We calculated the maximum atomic spin moment and density of states near the Fermi level of 13 point defects in crystals that contain nickel with SCAN, using VASP, and collected the results in the table. The crystal structures were relaxed beforehand with another method, PBEsol.

| crystal | crystal structure | defect | max. spin moment of an atom (μB) | DOS within 0.4 eV of the Fermi level (states/eV per atom) |
|---|---|---|---|---|
| TiNi4Mo | F-43m | Mo-on-Ti antisite, cell of 24 atoms | 0.744 | 1.015 |
| ZnNi3 | Cu3Au type | 25% Cu | 0.522 | 0.858 |
| MnNi6Pd | P4/mmm | 16.7% Zn | 3.606 | 0.834 |
| CoNiCu | I4mm | Ni-on-Co antisite, cell of 27 atoms | 1.964 | 0.817 |
| Fe5Co2Ni3 | P2/m | 20% Pt | 2.971 | 0.742 |
| Fe3Co2Ni3 | P-4m2 | 16.7% Zn | 2.902 | 0.578 |
| MnNi2Si | Heusler | Ni vacancy, cell of 31 atoms | 3.734 | 0.538 |
| FeNi3 | Cu3Au type | 25% Zn | 3.113 | 0.529 |
| Fe3Ni8Pt | Pmmm | 12.5% Co | 3.218 | 0.521 |
| NiPd | R-3m | Zn-doped, cell of 32 atoms | 1.034 | 0.514 |
| Al2CoNi3 | P4mm | Al-on-Ni antisite (site 1 of 3), cell of 24 atoms | 1.536 | 0.507 |
| NiS2 | Pa-3 | Pt-doped, cell of 24 atoms | 1.357 | 0.301 |
| Al4Co2NiAg | Pmmm | 25% Au | 1.252 | 0.291 |

Among these crystals, Al4Co2NiAg with 25% Au has the lowest density of states near the Fermi level (0.291 states/eV per atom) and the Mo-on-Ti antisite in TiNi4Mo the highest (1.015 states/eV per atom). Sorting by density of states near the Fermi level does not sort the crystals by maximum atomic spin moment in any clear way, so the two seem unrelated in this table. Compare Fe3Ni8Pt with 12.5% Co and Zn-doped NiPd: the density of states near the Fermi level is almost equal (0.521 states/eV per atom against 0.514 states/eV per atom), while the maximum atomic spin moment is 3.218 μB against 1.034 μB.